Using FLEUR at the PBEsol level, I obtained the density of states near the Fermi level and Fermi velocity of 11 crystals that contain nickel, as listed below. I did not relax the structures again, as this had been done beforehand with PBE. I did not calculate the mean atomic mass. It is fixed by the chemical formula alone.

```
crystal     structure  DOS within 0.2 eV of the Fermi level (states/eV per atom)  mean Fermi velocity (×10⁵ m/s)  mean atomic mass (u)
NiCu2Ag         F-43m                                                      0.470                           5.681                 73.41
NiAs        NiAs type                                                      0.603                           5.225                 66.81
NiPtW2           C2/m                                                      0.883                           4.425                155.36
ZnNi             R-3m                                                      0.768                           4.128                 62.04
NiCuSe2          P3m1                                                      0.982                           3.685                 70.05
VNiPt            Imm2                                                      0.832                           3.480                101.57
Co2NiIr          R-3m                                                      1.424                           2.719                 92.19
Fe2CoNi          P4mm                                                      1.047                           2.649                 57.33
FeCo2Ni          R-3m                                                      1.196                           2.553                 58.10
CoNiCu2          Pmm2                                                      1.061                           2.461                 61.18
Ti2Ni    antifluorite                                                      1.823                           2.073                 51.48
```

The density of states near the Fermi level is highest for Ti2Ni, with 1.823 states/eV per atom, and lowest for NiCu2Ag, with 0.470 states/eV per atom. The Fermi velocity and the density of states near the Fermi level tend to move in opposite directions: where the Fermi velocity is higher, the density of states near the Fermi level is mostly lower. Not every pair follows this. For Co2NiIr the Fermi velocity is 2.719 ×10⁵ m/s and for CoNiCu2 it is 2.461 ×10⁵ m/s, so Co2NiIr has the higher Fermi velocity, yet the density of states near the Fermi level of Co2NiIr, 1.424 states/eV per atom, is higher than that of CoNiCu2, 1.061 states/eV per atom.